### Films that contain calcium, density of states near the Fermi level, surface energy and mean nearest-neighbour distance

The table lists density of states near the Fermi level, surface energy and mean nearest-neighbour distance for 11 films that contain calcium, all calculated with PBE in VASP.

| crystal | crystal structure | film | DOS within 0.2 eV of the Fermi level (states/eV per atom) | surface energy (J/m²) | mean nearest-neighbour distance (Å) |
|---|---|---|---|---|---|
| CaAg(001) | Cmcm | 11.7 Å | 0.695 | 0.65 | 3.01 |
| CaSn(100) | Cmcm | 4.8 Å | 1.401 | 0.82 | 3.03 |
| Ca2ZnPt(010) | Amm2 | 4.2 Å | 0.374 | 0.61 | 2.70 |
| Ca2AgSi(010) | Amm2 | 3.9 Å | 0.709 | 0.65 | 2.77 |
| CaNi2Si2(100) | I4/mmm | 4.0 Å | 0.811 | 1.32 | 2.38 |
| CaMg(11-20) | R-3m | 11.1 Å | 1.013 | 0.48 | 3.37 |
| CaMnBi2(100) | P4/nmm | 6.8 Å | 0.648 | 0.56 | 2.98 |
| Ca2ZnSn(010) | Amm2 | 6.5 Å | 0.500 | 0.67 | 2.95 |
| CaCo2As2(101) | I4/mmm | 3.7 Å | 0.751 | 0.94 | 2.37 |
| CaSi(001) | Cmcm | 7.8 Å | 0.502 | 0.82 | 2.75 |
| CaZrCu2Sn2(11-20) | R3m | 9.0 Å | 0.558 | 1.20 | 2.69 |

On the whole, crystals with a larger mean nearest-neighbour distance have a lower surface energy, though not without exception. The trend fails for CaSn(100) and Ca2ZnPt(010). Although the mean nearest-neighbour distance of CaSn(100) is larger (3.03 Å, against 2.70 Å), its surface energy is higher, at 0.82 J/m² against 0.61 J/m². The largest mean nearest-neighbour distance in the table is that of CaMg(11-20) (3.37 Å), the smallest that of CaCo2As2(101) (2.37 Å).